Below are the Poisson's ratio, elastic constant C11 and longitudinal speed of sound for 12 crystals that contain zinc. I computed every value with MACE-MPA-0+D3(BJ) in MACE.

| crystal | structure | Poisson's ratio | C11 (GPa) | longitudinal speed of sound (km/s) |
|---|---|---|---|---|
| Zn5CdSe2S4 | P3m1 | 0.337 | 103.98 | 4.7 |
| Zn2Be3Cd2Te7 | R3m | 0.339 | 84.18 | 3.8 |
| Zn3Hg3Te5S | P3m1 | 0.371 | 61.15 | 3.1 |
| Sc2ZnO4 | spinel | 0.314 | 237.89 | 7.8 |
| Sr3ZnO4 | Pm-3m | 0.232 | 204.46 | 6.0 |
| Zn3Be2HgS6 | P3m1 | 0.336 | 117.74 | 5.1 |
| MgZnSe2 | R3m | 0.338 | 91.09 | 4.5 |
| Zn3CdO4 | R-3m | 0.344 | 251.01 | 5.9 |
| ZnCd2Te2S | P3m1 | 0.386 | 53.94 | 3.2 |
| ZnWO4 | F-43m | 0.440 | 66.42 | 4.7 |
| Zn3Hg3Te5Se | P3m1 | 0.355 | 67.17 | 3.1 |
| ScZn3InO6 | R3m | 0.354 | 214.28 | 6.1 |

- Mean longitudinal speed of sound: 3.3 km/s over the 4 crystals that contain tellurium, 5.6 km/s over all others.
- As a rough rule, a higher longitudinal speed of sound comes with a higher elastic constant C11 in these crystals.
- One exception is ZnWO4: its longitudinal speed of sound is higher than that of Zn2Be3Cd2Te7 (4.7 km/s against 3.8 km/s), yet its elastic constant C11 is lower (66.42 GPa against 84.18 GPa).